**Net spin moment per atom and degree of spin polarisation near the Fermi level across a set of crystals that contain titanium**

The table summarizes revPBE results from SIESTA for the net spin moment per atom and degree of spin polarisation near the Fermi level of 10 crystals that contain titanium. All calculations start from structures that had already been relaxed with PBEsol. Only the mean atomic mass is not computed here. It is fixed by the formula of each crystal.

```
crystal	mean atomic mass (u)	net moment per atom (μB)	degree of spin polarisation (%)
TiMnN2 (P6_3/mmc)	32.7	0.6	14.43
Ti2VMn4W (R-3m)	68.8	0.1	29.86
ZrTiCoSi2 (I-4m2)	50.8	0.2	39.68
TiNbO4 (I-4m2)	34.1	0.1	68.21
TiCdH3F3 (Pmmm)	27.5	0.0	72.16
CaTiAsBr (Pmm2)	60.7	0.5	82.40
CaTiAsCl (Pmm2)	49.6	0.5	86.43
Lu2TiAlO6 (I4/m)	52.1	0.1	93.06
SrTi3O6 (R32)	32.7	0.2	94.31
CaTiAsI (Pmm2)	72.4	0.5	99.43
```

For these crystals, the mean atomic mass and the degree of spin polarisation near the Fermi level appear to vary independently of each other. Moving one element down its group does not shift the degree of spin polarisation near the Fermi level the same way at every step, as the series CaTiAsCl 86.43 %, CaTiAsBr 82.40 %, CaTiAsI 99.43 % shows.